Crystals that contain aluminium and their calculated elastic constant C12, Poisson's ratio, Debye temperature and elastic constant C13

For 7 crystals that contain aluminium, I computed the elastic constant C12, Poisson's ratio, Debye temperature and elastic constant C13 with VASP 6.6.1 at the PBEsol level, and the results are collected in the following table.

| crystal | C12 (GPa) | Poisson's ratio | elastic Debye temperature (K) | C13 (GPa) |
|---|---|---|---|---|
| TiAlN2 (P-4m2) | 102 | 0.317 | 697 | 155.77 |
| AlInB2N4 (P3m1) | 188 | 0.344 | 622 | 110.14 |
| ZrZn2Al (P4/mmm) | 72 | 0.226 | 447 | 71.04 |
| AlGa2As2P (I-4m2) | 28 | 0.252 | 377 | 54.42 |
| Al2InSbP2 (I-4m2) | 29 | 0.279 | 338 | 51.39 |
| ScAlP2 (P4/mmm) | 73 | 0.263 | 539 | 44.93 |
| AlTlSe2 (I4/mcm) | 20 | 0.286 | 183 | 18.44 |

TiAlN2 has the highest elastic constant C13 in the table, at 155.77 GPa, while AlTlSe2 has the lowest, at 18.44 GPa. Where one crystal has a higher Debye temperature than another, its elastic constant C13 is in most cases higher too. The tendency does not hold for ScAlP2 and AlGa2As2P. The Debye temperature is 539 K for ScAlP2 and 377 K for AlGa2As2P, so it is higher for ScAlP2, whereas the elastic constant C13 of ScAlP2 (44.93 GPa) is lower than that of AlGa2As2P (54.42 GPa). The 3 crystals that contain phosphorus have a mean elastic constant C13 of 50.25 GPa, and the others one of 88.85 GPa.